We calculate the Young's modulus and Poisson's ratio of 7 crystals that contain titanium. We use LDA and run the calculations in Quantum ESPRESSO. The table below shows the results.

| crystal | Young's modulus (GPa) | Poisson's ratio |
|---|---|---|
| Ti4C3N (Pm-3m) | 523 | 0.204 |
| Ti2CN (P4/mmm) | 537 | 0.204 |
| TiAlN2 (P4/mmm) | 497 | 0.215 |
| BaSrTi2O6 (Fm-3m) | 310 | 0.239 |
| TiAs (rock salt) | 186 | 0.273 |
| Ti3RuOs2 (P-3m1) | 345 | 0.288 |
| TiSi (Cmmm) | 168 | 0.315 |

The 3 crystals that contain nitrogen have a mean Poisson's ratio of 0.208. The others have a mean of 0.279. Crystals with a higher Young's modulus mostly have a lower Poisson's ratio. An exception is Ti3RuOs2 against BaSrTi2O6. Its Young's modulus is higher (345 GPa against 310 GPa), yet its Poisson's ratio is higher (0.288 against 0.239).